# Crystals of space group Pm compared by density and mean nearest-neighbour distance

Values for density and mean nearest-neighbour distance of 8 crystals of space group Pm come from PBEsol calculations run in SIESTA.

```
crystal       density (g/cm³)  mean nearest-neighbour distance (Å)
Co2Pd5Pt                12.77                               2.5953
AlIn2BSb4                5.40                               2.5277
GaInAsN                  5.93                               2.1749
Sr2SeSO6                 4.44                               1.8460
CoNi3Si4                 6.15                               2.2644
HfTiV2Si4                6.35                               2.4620
V3In3N8                  4.92                               1.8731
TiPdPt2Si3Ge             9.40                               2.4676
```

A higher density usually goes with a larger mean nearest-neighbour distance. CoNi3Si4 and AlIn2BSb4 go against this: CoNi3Si4 has the higher density (6.15 g/cm³ vs 5.40 g/cm³), yet its mean nearest-neighbour distance is smaller (2.2644 Å vs 2.5277 Å). At 2.5953 Å, the mean nearest-neighbour distance of Co2Pd5Pt is the largest here. The mean nearest-neighbour distance of Sr2SeSO6, 1.8460 Å, is the smallest.